For 13 crystals that contain mercury, elastic constant C13 and elastic constant C33 were calculated with r2SCAN in GPAW 26.7.0. The table sums up what came out.

```json
[
  {"crystal": "ZnHgS2", "structure": "P6_3mc", "C13 (GPa)": 48, "C33 (GPa)": 126.21},
  {"crystal": "Zn2Hg2SeS3", "structure": "P3m1", "C13 (GPa)": 44, "C33 (GPa)": 126.07},
  {"crystal": "ZnHgSe2", "structure": "P3m1", "C13 (GPa)": 38, "C33 (GPa)": 107.87},
  {"crystal": "ZnHgSe2", "structure": "P6_3mc", "C13 (GPa)": 39, "C33 (GPa)": 103.98},
  {"crystal": "Zn3HgTe4", "structure": "P3m1", "C13 (GPa)": 26, "C33 (GPa)": 96.08},
  {"crystal": "HgCdSe2", "structure": "P3m1", "C13 (GPa)": 37, "C33 (GPa)": 80.29},
  {"crystal": "MgCdHgSe3", "structure": "P3m1", "C13 (GPa)": 35, "C33 (GPa)": 79.12},
  {"crystal": "ZnCdHgTe3", "structure": "P3m1", "C13 (GPa)": 28, "C33 (GPa)": 77.95},
  {"crystal": "HgTe", "structure": "wurtzite", "C13 (GPa)": 25, "C33 (GPa)": 70.11},
  {"crystal": "Zn2HgTe2Se", "structure": "I-4m2", "C13 (GPa)": 41, "C33 (GPa)": 67.56},
  {"crystal": "MgCdHgTe3", "structure": "P3m1", "C13 (GPa)": 26, "C33 (GPa)": 64.23},
  {"crystal": "GaAgHg2Te4", "structure": "I-4", "C13 (GPa)": 37, "C33 (GPa)": 55.30},
  {"crystal": "HgSe", "structure": "P3_121", "C13 (GPa)": 10, "C33 (GPa)": 39.32}
]
```

Sorting by elastic constant C33 mostly sorts by elastic constant C13 as well: crystals with a higher elastic constant C33 generally show a higher elastic constant C13. Zn3HgTe4 goes against this: its elastic constant C33 is higher than that of Zn2HgTe2Se (96.08 GPa against 67.56 GPa), yet its elastic constant C13 is lower (26 GPa against 41 GPa).